# Films that contain tungsten: surface energy and mean nearest-neighbour distance

In this example, 17 films that contain tungsten are compared. Their surface energy and mean nearest-neighbour distance were calculated with PET-OMAD-S, using UPET 0.3.1.

| crystal | crystal structure | film | surface energy (J/m²) | mean nearest-neighbour distance (Å) |
|---|---|---|---|---|
| TaW2(100) | Fmmm | 4.8 Å | 3.75 | 2.6273 |
| TaW3(110) | Fm-3m | 6.7 Å | 3.36 | 2.6916 |
| WMo2(010) | Cmmm | 13.2 Å | 3.25 | 2.6659 |
| TiTa2W3(100) | P2/m | 5.6 Å | 3.23 | 2.6064 |
| CoWP(100) | Pnma | 11.6 Å | 3.04 | 2.2378 |
| Ta2W(010) | Fmmm | 4.6 Å | 2.78 | 2.6957 |
| Ta8W(100) | I4/mmm | 9.8 Å | 2.70 | 2.7339 |
| TiRh2W(110) | P4/mmm | 9.8 Å | 2.55 | 2.5903 |
| HfWN2(11-20) | P-6m2 | 5.8 Å | 2.40 | 2.0767 |
| WMoN2(100) | Pmm2 | 4.3 Å | 2.27 | 2.0688 |
| TiWSi2(010) | P-6m2 | 8.9 Å | 2.23 | 2.5047 |
| WSiO4(100) | Cmmm | 12.7 Å | 1.79 | 1.8120 |
| WP2(100) | C2/m | 7.4 Å | 1.73 | 2.4082 |
| ZrWN2(11-20) | P-6m2 | 3.6 Å | 1.37 | 2.0324 |
| HfWO4(010) | Cmmm | 6.9 Å | 1.04 | 1.9733 |
| WTeO6(10-10) | R-3 | 4.4 Å | 0.55 | 1.8696 |
| WAs(10-10) | wurtzite | 10.5 Å | 0.12 | 2.5000 |

In general, the mean nearest-neighbour distance tends to be larger where the surface energy is higher. This is a tendency, not a strict rule. The trend does not hold everywhere. Compared with WAs(10-10), WSiO4(100) has a higher surface energy (1.79 J/m² against 0.12 J/m²), but its mean nearest-neighbour distance is smaller (1.8120 Å against 2.5000 Å). The lowest surface energy in this set, 0.12 J/m², belongs to WAs(10-10), and the highest surface energy, 3.75 J/m², belongs to TaW2(100).